# Change in volume per atom, density of states near the Fermi level and distance to the site's neighbours for a set of point defects in crystals that contain tungsten

We ran PBE calculations in CP2K for 11 point defects in crystals that contain tungsten and report their change in volume per atom, density of states near the Fermi level and distance to the site's neighbours in the following table.

```
crystal	crystal structure	defect	change in volume (%)	DOS within 0.4 eV of the Fermi level (states/eV per atom)	mean distance to neighbours (Å)
NbWO4	Cmmm	25% N	0.929	0.50	1.99
Re2WO9	P4/mmm	5.56% N	0.694	0.17	1.86
WB2	P6_3/mmc	12.5% Al	11.659	0.40	2.15
TiAl4W	I-4m2	Hf-doped, cell of 24 atoms	1.644	0.58	2.86
TaWN2	P-6m2	5.56% O	0.879	0.39	2.30
WO2	rutile	25% N	0.962	0.44	1.98
Nb3W3C5	Cm	6.67% B	0.410	0.41	2.21
ZrWS4	Pc	6.25% Sb	2.849	0.45	3.05
Al10WMo	P312	3.33% Zn	-0.023	0.21	2.79
WB	I4_1/amd	12.5% P	4.154	0.37	2.11
TaWCN	Pmm2	25% Nb	0.252	0.10	2.25
```

At the top of the range in distance to the site's neighbours sits ZrWS4 with 6.25% Sb with 3.05 Å, and at the bottom Re2WO9 with 5.56% N with 1.86 Å. The density of states near the Fermi level does not follow the distance to the site's neighbours in any clear way in this set. The 3 crystals that contain oxygen have a mean distance to the site's neighbours of 1.94 Å, the others one of 2.46 Å. The distance to the site's neighbours barely separates Nb3W3C5 with 6.67% B and TaWCN with 25% Nb, at 2.21 Å and 2.25 Å. The density of states near the Fermi level does: 0.41 states/eV per atom against 0.10 states/eV per atom.